**Calculated mean nearest-neighbour distance and Fermi velocity of crystals of space group P4mm**

This table gives calculated values, not measured ones: the mean nearest-neighbour distance and Fermi velocity of 13 crystals of space group P4mm, obtained with rev-vdW-DF2 in Quantum ESPRESSO.

| crystal | mean nearest-neighbour distance (Å) | mean Fermi velocity (×10⁵ m/s) |
|---|---|---|
| ZnCuO2 | 1.97 | 5.4 |
| CuSnO2 | 2.03 | 4.1 |
| Fe2SeS | 2.19 | 2.8 |
| InAuO2 | 2.21 | 2.2 |
| Ni2SeS | 2.24 | 3.2 |
| Cu2SeS | 2.34 | 4.1 |
| ZnGeS2 | 2.43 | 5.0 |
| ZnSnS2 | 2.51 | 4.4 |
| ZnPbS2 | 2.56 | 4.9 |
| ZnSnSe2 | 2.64 | 5.0 |
| In2CuAg | 2.80 | 9.8 |
| CuAgSn2 | 2.82 | 8.7 |
| ZnSnTe2 | 2.84 | 6.0 |

ZnSnTe2 has the largest mean nearest-neighbour distance in the table, at 2.84 Å, and ZnCuO2 the smallest, at 1.97 Å. A larger mean nearest-neighbour distance tends to go with a higher Fermi velocity in this table. Cu2SeS departs from this tendency: its mean nearest-neighbour distance is larger than that of ZnCuO2 (2.34 Å against 1.97 Å), yet its Fermi velocity is lower (4.1 ×10⁵ m/s against 5.4 ×10⁵ m/s). In the series ZnSnS2 2.51 Å, ZnSnSe2 2.64 Å, ZnSnTe2 2.84 Å, one element moves down its group from entry to entry, and the mean nearest-neighbour distance increases every time.